We calculated the shear modulus, elastic constant C44, Poisson's ratio and volume per atom of 14 crystals that contain magnesium with SevenNet-0 in SevenNet, and the table collects the results.

| crystal | structure | shear modulus (GPa) | C44 (GPa) | Poisson's ratio | volume per atom (Å³) |
|---|---|---|---|---|---|
| MgHgO2 | R-3m | 25 | 2.2 | 0.3831 | 13.9 |
| Mg5HgSe2S4 | P3m1 | 16 | 14.0 | 0.3529 | 25.0 |
| Mg3Se2S | I-4m2 | 18 | 25.4 | 0.3346 | 25.7 |
| MgCdS2 | P-4m2 | 18 | 27.0 | 0.3469 | 24.6 |
| MgPbSeS | R3m | 25 | 29.1 | 0.3115 | 23.8 |
| Mg2SeS | R-3m | 32 | 29.2 | 0.3009 | 19.4 |
| MgZnSn2O6 | R3 | 51 | 38.5 | 0.3404 | 11.8 |
| Mg2ZnCdO4 | R-3m | 58 | 48.2 | 0.3317 | 10.8 |
| Sr3MgO4 | P4/mmm | 53 | 52.1 | 0.2406 | 16.0 |
| MgZnSi2O6 | R3 | 88 | 54.4 | 0.2891 | 9.2 |
| Mg2SiSnO6 | R3 | 79 | 62.4 | 0.2861 | 10.4 |
| Mg2TiSiO6 | R3 | 83 | 71.1 | 0.2872 | 9.8 |
| MgZnGa4O8 | F-43m | 64 | 92.8 | 0.3242 | 10.8 |
| MgSiN2 | I-42d | 87 | 146.3 | 0.2847 | 10.8 |

The elastic constant C44 and the Poisson's ratio tend to move in opposite directions: a higher elastic constant C44 usually means a lower Poisson's ratio. For MgZnGa4O8 and Sr3MgO4, the elastic constant C44 is 92.8 GPa and 52.1 GPa, and the Poisson's ratio is 0.3242 and 0.2406. Here the crystal with the higher elastic constant C44 has the higher Poisson's ratio, against the tendency. MgZnSn2O6 and MgPbSeS form a further exception: MgZnSn2O6 has the higher elastic constant C44 (38.5 GPa against 29.1 GPa), yet its Poisson's ratio of 0.3404 is higher than the 0.3115 of MgPbSeS. Of the crystals listed, 4 contain silicon. Their mean Poisson's ratio is 0.2868, compared with 0.3267 for the others.